The table lists the band gap, surface energy, ionisation energy and mean nearest-neighbour distance of 12 films that contain magnesium, all calculated with r2SCAN in VASP 6.6.1.

| crystal | crystal structure | film | band gap (eV) | surface energy (J/m²) | ionisation energy (eV) | mean nearest-neighbour distance (Å) |
|---|---|---|---|---|---|---|
| MgTe(10-10) | P6_422 | 10.3 Å | 2.37 | 0.424 | 5.865 | 2.7467 |
| MgHgSe2(11-20) | R3m | 6.4 Å | 1.76 | 0.379 | 5.861 | 2.5492 |
| MgSiN2(010) | Pna2_1 | 12.9 Å | 3.54 | 2.184 | 5.653 | 1.7946 |
| MgZn4S5(11-20) | R3m | 3.9 Å | 3.57 | 0.452 | 6.478 | 2.2572 |
| MgCdSeS(11-20) | P3m1 | 6.2 Å | 2.77 | 0.473 | 6.217 | 2.4665 |
| Mg3P2(111) | Pn-3m | 10.4 Å | 1.75 | 0.487 | 4.286 | 2.5300 |
| Mg2Cd3Te5(11-20) | R3m | 4.6 Å | 2.74 | 0.271 | 5.862 | 2.7423 |
| Mg2Ge(111) | antifluorite | 7.3 Å | 1.02 | 0.664 | 3.425 | 2.7139 |
| MgZn2CdS4(010) | Cm | 9.8 Å | 2.95 | 0.488 | 6.420 | 2.3397 |
| MgPbSe2(11-20) | R-3m | 4.1 Å | 2.67 | 0.245 | 5.490 | 2.6246 |
| Mg3BN3(110) | P4/mmm | 4.4 Å | 1.36 | 0.845 | 4.292 | 1.7451 |
| MgCd2S3(100) | Pmn2_1 | 8.2 Å | 2.62 | 0.519 | 6.448 | 2.4408 |

On the whole, the crystals with the higher ionisation energy also have the larger band gap. MgCd2S3(100) and MgSiN2(010) break the tendency. The ionisation energy is higher for MgCd2S3(100) (6.448 eV, against 5.653 eV), while the band gap is smaller for MgCd2S3(100) (2.62 eV, against 3.54 eV). If we take the 4 crystals that contain sulfur, their band gap averages 2.98 eV. The rest average 2.15 eV. The band gap is largest for MgZn4S5(11-20) and smallest for Mg2Ge(111): 3.57 eV against 1.02 eV.